## Calculated maximum zone-centre phonon frequency without LO shift, volume per atom and minimum optical phonon frequency of crystals of space group R-3m

Below are maximum zone-centre phonon frequency without LO shift, volume per atom and minimum optical phonon frequency of 9 crystals of space group R-3m, calculated with r2SCAN using VASP 6.6.1. Mean atomic masses come straight from the formulas, not from the calculations.

\begin{tabular}{lrrrr}
\hline
crystal & max. phonon at Γ, no LO shift (cm⁻¹) & volume per atom (Å³) & mean atomic mass (u) & min. optical phonon at Γ (cm⁻¹) \\
\hline
TlSbS2 & 244.0 & 25.92 & 97.6 & -29 \\
KBiTe2 & 130.0 & 37.24 & 125.8 & 60 \\
GaSb & 245.9 & 29.13 & 95.7 & 36 \\
MgNiO2 & 566.6 & 9.13 & 28.7 & 246 \\
Ta2Al3Co & 556.7 & 14.52 & 83.6 & 114 \\
ZrHfC2 & 691.9 & 12.76 & 73.4 & 157 \\
KBiF4 & 428.6 & 17.06 & 54.0 & 71 \\
MgTi & 275.0 & 19.03 & 36.1 & 126 \\
B & 1193.4 & 7.23 & 10.8 & 487 \\
\hline
\end{tabular}

Crystals with a larger volume per atom mostly have a lower maximum zone-centre phonon frequency without LO shift. Compare GaSb with TlSbS2. GaSb has the larger volume per atom, 29.13 Å³ against 25.92 Å³, and still its maximum zone-centre phonon frequency without LO shift of 245.9 cm⁻¹ is higher than the 244.0 cm⁻¹ of TlSbS2. KBiTe2 and B mark the two ends of the range in volume per atom, with 37.24 Å³ and 7.23 Å³. Phonon frequencies are listed below, with imaginary frequencies shown as negative values. A structure with any of these is not stable in the form given.